The table that follows gathers 9 crystals that contain bromine together with their band gaps. The values are not measured but calculated, with HSE06 as implemented in the unnamed plane-wave code. The atomic positions and cell shapes are those obtained by an earlier relaxation with PBEsol. I have included the mean atomic mass for reference. It is taken from the formula, not computed.

\begin{tabular}{lrrr}
\hline
crystal & structure & mean atomic mass (u) & band gap (eV) \\
\hline
Ni2PBr & P-6m2 & 57.1 & 0.000 \\
Cs2InBiBr6 & Fm-3m & 106.9 & 0.726 \\
LaSc2S4Br & P4/mmm & 54.6 & 1.522 \\
CaTiAsBr & Pmm2 & 60.7 & 0.000 \\
LiCuBrF & P3m1 & 42.3 & 2.235 \\
LiCuHBr & P3m1 & 37.8 & 2.258 \\
K2Na3Br5 & I4/mmm & 54.7 & 5.327 \\
Ni2AsBr & P-6m2 & 68.1 & 0.000 \\
La5Pb3Br & P6\_3/mcm & 155.1 & 0.000 \\
\hline
\end{tabular}

By and large, band gap and mean atomic mass run against each other in this table. I note an exception in Cs2InBiBr6 and Ni2PBr. Although Cs2InBiBr6 has a larger band gap (0.726 eV) than Ni2PBr (0.000 eV), its mean atomic mass of 106.9 u is higher than the 57.1 u found for Ni2PBr. K2Na3Br5 and LiCuBrF also run against the tendency: the band gap is 5.327 eV for K2Na3Br5 and 2.235 eV for LiCuBrF, yet the mean atomic mass is 54.7 u for K2Na3Br5 and 42.3 u for LiCuBrF, so the mean atomic mass of K2Na3Br5 is higher.